Results for films that contain manganese: density of states near the Fermi level and maximum atomic spin moment

Below are 18 films that contain manganese. For each, the density of states near the Fermi level and maximum atomic spin moment were calculated with LDA, using VASP. The geometries were not relaxed with the same method. They had been relaxed with PBEsol in advance.

```
crystal,crystal structure,film,DOS within 0.2 eV of the Fermi level (states/eV per atom),max. spin moment of an atom (μB)
MnSe(10-10),NiAs type,9.8 Å,0.87,3.6
Mn2FeSn(100),Ama2,6.3 Å,1.49,2.8
CaMnSi(100),P4/nmm,7.8 Å,0.80,2.3
MnSi(001),P2_13,4.5 Å,0.73,2.5
CsMnP(100),P4/nmm,9.5 Å,0.75,2.4
Mn2PtIr(001),C2/m,4.3 Å,1.52,3.1
LaMnSi2(001),Cmcm,10.0 Å,0.67,2.5
BaMn2Sb2(101),I4/mmm,8.4 Å,0.77,2.5
MnSn2(101),I4/mcm,8.2 Å,0.71,2.5
MgMnGe(100),P4/nmm,9.6 Å,0.72,2.5
V2MnFe(110),P4/mmm,8.0 Å,0.95,0.0
MnB(001),Pnma,6.1 Å,0.90,2.0
MnBi(11-20),NiAs type,4.2 Å,0.80,3.1
MnCdCoSi(110),P4mm,5.8 Å,0.90,3.0
MnBe3(111),Cu3Au type,5.6 Å,0.74,0.0
NbMn(010),Cmmm,13.4 Å,1.24,0.4
MnRh2Sn(110),Heusler,6.6 Å,0.78,3.8
MnAlCo2(110),Heusler,9.9 Å,1.03,2.8
```

No clear connection between the maximum atomic spin moment and the density of states near the Fermi level can be seen here.